## Longitudinal speed of sound and elastic constant C44 of crystals of three elements

The table lists longitudinal speed of sound and elastic constant C44 for 19 crystals of three elements. All values were calculated with PET-OMat-S in UPET.

```
crystal	structure	longitudinal speed of sound (km/s)	C44 (GPa)
Cs2SiF6	Fm-3m	2.60	5.99
Na4PdPt	R-3m	2.77	8.02
LuVHg	I4mm	3.09	35.08
CdAg2Au	P3m1	3.14	25.85
Zn3HgSe4	P-4m2	3.77	32.41
InAlSb2	R3m	3.87	19.01
LiMgSb	P6_3mc	3.88	13.38
Mn5Ni2Pt3	P4/mmm	4.43	92.91
In4AsP3	P-43m	4.45	39.65
HfPdO3	R-3	4.89	48.96
SrPtSi3	I4mm	5.00	57.60
Zn4Ni5Si	P4/mmm	5.25	95.53
TiTa3N2	P3m1	5.26	88.52
FeNi6Pt	P4/mmm	5.37	120.86
Nb2W3Mo3	R-3m	5.44	114.54
Al4Co3Ni	R3	6.49	75.17
Ru3MoSi4	P-6m2	6.59	125.47
Sc3SnC	Pm-3m	6.63	73.96
Zr2PN	R-3m	7.13	132.56
```

On the whole, elastic constant C44 follows longitudinal speed of sound: where the longitudinal speed of sound is higher, the elastic constant C44 tends to be higher. LiMgSb and LuVHg go against this: LiMgSb has the higher longitudinal speed of sound of the two (3.88 km/s against 3.09 km/s), yet its elastic constant C44 is lower, 13.38 GPa against 35.08 GPa. Sc3SnC and Zn4Ni5Si are another exception. Sc3SnC has the higher longitudinal speed of sound (6.63 km/s against 5.25 km/s), yet its elastic constant C44 is lower, at 73.96 GPa compared with 95.53 GPa. Split by whether they contain nickel, the crystals differ in mean elastic constant C44: 96.12 GPa for those 4, 54.73 GPa for the others.